The entries in the table are the ionisation energy, electron affinity and band gap of 14 films with (100) faces, computed with revTPSS in VASP 6.6.1. These calculations start from structures relaxed with PBEsol, not with the method used for the properties themselves.

| crystal | crystal structure | film | ionisation energy (eV) | electron affinity (eV) | band gap (eV) |
|---|---|---|---|---|---|
| LaCuSeO(100) | P4/nmm | 8.0 Å | 3.588 | 2.11 | 1.48 |
| CsHF2(100) | – | 9 Å, F at the surface | 7.479 | 0.81 | 6.67 |
| Cs3H3Br2F4(100) | – | 9 Å, Br at the surface | 6.391 | 1.87 | 4.52 |
| AlGa2SbAs2(100) | Imm2 | 8.3 Å | 4.813 | 4.08 | 0.73 |
| In3AsPN(100) | Imm2 | 4.0 Å | 4.686 | 4.23 | 0.45 |
| GaIn2As3(100) | I-4m2 | 8.4 Å | 4.887 | 3.90 | 0.99 |
| Al2InAs2P(100) | I-4m2 | 10.1 Å | 5.175 | 4.54 | 0.64 |
| BaZnSO(100) | Cmcm | 5.9 Å | 4.595 | 2.33 | 2.26 |
| Ba2Mn2Se2OF2(100) | I4/mmm | 4.2 Å | 4.114 | 3.30 | 0.81 |
| GePbSeS(100) | Pmn2_1 | 6.1 Å | 4.409 | 3.96 | 0.45 |
| BaHCl(100) | P4/nmm | 10.9 Å | 4.737 | 1.01 | 3.72 |
| SiO2(100) | P4_12_12 | 7.6 Å | 8.041 | 2.14 | 5.90 |
| TaNbO5(100) | Pmn2_1 | 9.6 Å | 6.165 | 3.97 | 2.19 |
| GaIn4As4P(100) | I-4m2 | 8.4 Å | 4.941 | 3.91 | 1.03 |

As a rule, though not always, a crystal with a larger band gap has a smaller electron affinity. The trend does not hold for TaNbO5(100) and Ba2Mn2Se2OF2(100). With 2.19 eV, TaNbO5(100) has the larger band gap (against 0.81 eV for Ba2Mn2Se2OF2(100)), but its electron affinity is larger: 3.97 eV against 3.30 eV. Averaged over the 3 crystals that contain hydrogen, the band gap is 4.97 eV. For the remaining crystals the mean is 1.54 eV.